Computed maximum shift of a host atom, outward shift of the neighbours and defect formation energy of point defects in crystals that contain rhodium

The following table covers 11 point defects in crystals that contain rhodium and gives their maximum shift of a host atom, outward shift of the neighbours and defect formation energy as calculated with SevenNet-l3i5 in SevenNet.

```json
[
  {"crystal": "Rh", "crystal structure": "fcc", "defect": "Rh vacancy, cell of 26 atoms", "max. shift of a host atom (Å)": 0.016, "mean outward shift of neighbours (Å)": -0.02, "defect formation energy (eV)": 1.2},
  {"crystal": "PtRh", "crystal structure": "R-3m", "defect": "Rh-on-Pt antisite, cell of 32 atoms", "max. shift of a host atom (Å)": 0.017, "mean outward shift of neighbours (Å)": -0.01, "defect formation energy (eV)": -0.1},
  {"crystal": "YRh2", "crystal structure": "cubic Laves", "defect": "Rh vacancy, cell of 23 atoms", "max. shift of a host atom (Å)": 0.034, "mean outward shift of neighbours (Å)": -0.03, "defect formation energy (eV)": 0.8},
  {"crystal": "Al10Ni3Rh2", "crystal structure": "P4/mmm", "defect": "Ni-on-Rh antisite, cell of 30 atoms", "max. shift of a host atom (Å)": 0.044, "mean outward shift of neighbours (Å)": -0.02, "defect formation energy (eV)": 1.0},
  {"crystal": "NdRh2Si2", "crystal structure": "I4/mmm", "defect": "Si vacancy, cell of 24 atoms", "max. shift of a host atom (Å)": 0.072, "mean outward shift of neighbours (Å)": 0.04, "defect formation energy (eV)": 2.5},
  {"crystal": "ZnRh2O4", "crystal structure": "spinel", "defect": "Rh-on-Zn antisite, cell of 56 atoms", "max. shift of a host atom (Å)": 0.073, "mean outward shift of neighbours (Å)": 0.07, "defect formation energy (eV)": 3.3},
  {"crystal": "LaRhSi3", "crystal structure": "I4mm", "defect": "La vacancy, cell of 24 atoms", "max. shift of a host atom (Å)": 0.092, "mean outward shift of neighbours (Å)": -0.01, "defect formation energy (eV)": 3.7},
  {"crystal": "CaRh2", "crystal structure": "cubic Laves", "defect": "Rh-on-Ca antisite, cell of 24 atoms", "max. shift of a host atom (Å)": 0.157, "mean outward shift of neighbours (Å)": -0.12, "defect formation energy (eV)": 2.8},
  {"crystal": "RhPb2", "crystal structure": "I4/mcm", "defect": "Pb-on-Rh antisite, cell of 24 atoms", "max. shift of a host atom (Å)": 0.195, "mean outward shift of neighbours (Å)": 0.15, "defect formation energy (eV)": 1.4},
  {"crystal": "NaRhO2", "crystal structure": "R-3m", "defect": "O vacancy, −3% biaxial strain in the (0001) plane, cell of 27 atoms", "max. shift of a host atom (Å)": 0.207, "mean outward shift of neighbours (Å)": -0.20, "defect formation energy (eV)": 3.1},
  {"crystal": "RhO2", "crystal structure": "P4_2/mnm", "defect": "Rh vacancy, cell of 23 atoms", "max. shift of a host atom (Å)": 0.218, "mean outward shift of neighbours (Å)": 0.14, "defect formation energy (eV)": 3.1}
]
```

The Rh vacancy in RhO2 has the largest maximum shift of a host atom in the table, at 0.218 Å, and the Rh vacancy in Rh the smallest, at 0.016 Å. A larger maximum shift of a host atom usually goes with a higher defect formation energy in this set.

Compare the Pb-on-Rh antisite in RhPb2 and the Rh-on-Zn antisite in ZnRh2O4. The maximum shift of a host atom of the Pb-on-Rh antisite in RhPb2 is larger, 0.195 Å against 0.073 Å, yet its defect formation energy of 1.4 eV is lower than the 3.3 eV of the Rh-on-Zn antisite in ZnRh2O4. The O vacancy in NaRhO2 also breaks the pattern. It has the larger maximum shift of a host atom (0.207 Å against 0.092 Å for the La vacancy in LaRhSi3), yet its defect formation energy is lower (3.1 eV against 3.7 eV). Averaged over the 3 crystals that contain oxygen, the maximum shift of a host atom is 0.166 Å. The other crystals average 0.078 Å.